Calculated substitution energy, change in volume per atom and distance to the site's neighbours for chlorine-doped crystals

Listed below are 13 chlorine-doped crystals with their substitution energy, change in volume per atom and distance to the site's neighbours, as calculated with PET-OMAD-S+D3(BJ) in UPET.

```
crystal      crystal structure                                                                 defect  substitution energy (eV)  change in volume (%)  mean distance to neighbours (Å)
Sb2Te2Se                  C2/m                                             Cl-doped, cell of 30 atoms                    −0.648                −0.099                           3.1077
Mo2SeS3                   P3m1                                             Cl-doped, cell of 24 atoms                     0.769                 0.230                           2.4527
WS2                   P6_3/mmc                                             Cl-doped, cell of 24 atoms                     1.003                 0.167                           2.4499
Hg4Te3S                  P-43m                                             Cl-doped, cell of 32 atoms                    −0.727                −0.671                           2.8777
Cd2SeS                    R-3m                                             Cl-doped, cell of 28 atoms                    −0.515                 0.896                           2.8413
ZnCdSeS                    R3m                                             Cl-doped, cell of 28 atoms                     0.266                 0.863                           2.6195
HfSe2                CdI2 type  Cl-doped, −0.75% biaxial strain in the (0001) plane, cell of 27 atoms                    −0.802                −0.037                           2.6548
MoSeS                    P-6m2                                             Cl-doped, cell of 24 atoms                     0.806                 0.323                           2.4613
GaS                       R-3m   Cl-doped, +2.4% biaxial strain in the (0001) plane, cell of 64 atoms                     0.428                 0.377                           2.5515
Bi2Sb2Se3S3                R3m                                             Cl-doped, cell of 30 atoms                    −0.500                 0.541                           3.0548
Mg2SeS                     R3m                                             Cl-doped, cell of 32 atoms                    −0.087                 0.168                           2.5967
Sb2Te2S                   P3m1                                             Cl-doped, cell of 45 atoms                    −0.338                 0.966                           2.9246
MgZnCdTe3               P6_3mc                                             Cl-doped, cell of 36 atoms                    −0.750                −0.361                           2.7531
```

The table showed a tendency for crystals of higher substitution energy to have a smaller distance to the site's neighbours. An exception was Cl-doped Bi2Sb2Se3S3: its substitution energy of −0.500 eV was higher than the −0.802 eV of Cl-doped HfSe2, yet its distance to the site's neighbours, 3.0548 Å, was larger than that of Cl-doped HfSe2, 2.6548 Å. Averaged over the 3 crystals that contain antimony, the distance to the site's neighbours was 3.0290 Å, and over the rest 2.6258 Å.